# Table of density and volume per atom for crystals that contain vanadium

The density and volume per atom shown here were obtained from r2SCAN+rVV10 calculations in VASP for 18 crystals that contain vanadium.

```
crystal,density (g/cm³),volume per atom (Å³)
TaVMo (P3m1),11.6,15.62
V2FeW (Heusler),10.9,12.96
Ta2V3CN4 (P3m1),10.1,9.62
V2Fe2BiAs (P-4m2),9.0,15.22
VWSi2 (Pmm2),8.7,13.81
VCr3 (Fm-3m),7.4,11.58
V3Cr (Fm-3m),6.8,12.59
VWSe2S2 (P-6m2),6.6,19.16
VWSe2S2 (P3m1),6.6,19.17
VMo3Se8 (Imm2),6.5,20.52
VRuSi (half-Heusler),6.5,15.25
VO (rock salt),6.2,9.03
VPtS4 (P2/m),5.6,18.38
VPtS4 (P-3m1),5.6,18.46
ScV2BrN2 (P-6m2),5.4,12.97
VMoSe2S2 (P-6m2),5.3,19.25
VMoP2F2 (P-6m2),4.9,13.99
NaVO2 (C2/m),4.3,10.15
```

Of all the crystals in the table, TaVMo had the highest density (11.6 g/cm³), and NaVO2 had the lowest density (4.3 g/cm³). Sorting the crystals by volume per atom did not bring them into any recognisable order of density. The relation used was that density is the mean atomic mass over the volume per atom. Taking mass in u and volume in Å³, multiplying by 1.6605 gave g/cm³. V2FeW and ScV2BrN2 had almost the same volume per atom (12.96 Å³ and 12.97 Å³), but their density differed clearly, at 10.9 g/cm³ and 5.4 g/cm³.